Below are mean nearest-neighbour distance, density of states near the Fermi level and work function for 11 films that contain niobium. Every value is a calculated result. The calculations used PBEsol and were run in GPAW.

| crystal | crystal structure | film | mean nearest-neighbour distance (Å) | DOS within 0.2 eV of the Fermi level (states/eV per atom) | work function (eV) |
|---|---|---|---|---|---|
| TaNbC2(11-20) | P-6m2 | 3.7 Å | 2.08 | 0.31 | 4.04 |
| HfTiNb2C4(010) | C2/m | 7.9 Å | 2.13 | 0.32 | 3.79 |
| Ti2NbN3(001) | I4/mmm | 19.2 Å | 2.09 | 0.43 | 3.26 |
| NbWSi4(100) | C2/m | 16.0 Å | 2.58 | 0.44 | 4.30 |
| NbC(110) | rock salt | 12.6 Å | 2.17 | 0.44 | 3.92 |
| NbWGe4(110) | C2/m | 9.3 Å | 2.64 | 0.54 | 4.84 |
| TaNb3O8(010) | Cmmm | 3.5 Å | 1.96 | 0.61 | 5.49 |
| TiNbRu2(110) | Heusler | 6.6 Å | 2.62 | 0.69 | 4.60 |
| Ta3Nb3Si2C4(10-10) | – | 8 Å, Si at the surface | 2.25 | 0.76 | 4.99 |
| TiNbMo2(010) | – | 9 Å, Nb at the surface | 2.65 | 0.97 | 4.77 |
| Zr5Ti3Nb2(100) | – | 8 Å, Nb at the surface | 2.81 | 1.36 | 3.53 |

- Crystals with a higher density of states near the Fermi level mostly have a larger mean nearest-neighbour distance as well.
- TaNb3O8(010) and HfTiNb2C4(010) are an example of an exception. Although the density of states near the Fermi level of TaNb3O8(010) is higher, at 0.61 states/eV per atom against 0.32 states/eV per atom, its mean nearest-neighbour distance is smaller, at 1.96 Å against 2.13 Å.
- The comparison of Ta3Nb3Si2C4(10-10) with NbWGe4(110) gives another exception. Ta3Nb3Si2C4(10-10) reaches the higher density of states near the Fermi level of the two, with 0.76 states/eV per atom for Ta3Nb3Si2C4(10-10) and 0.54 states/eV per atom for NbWGe4(110). For mean nearest-neighbour distance, the value of Ta3Nb3Si2C4(10-10) is smaller, with 2.25 Å for Ta3Nb3Si2C4(10-10) and 2.64 Å for NbWGe4(110).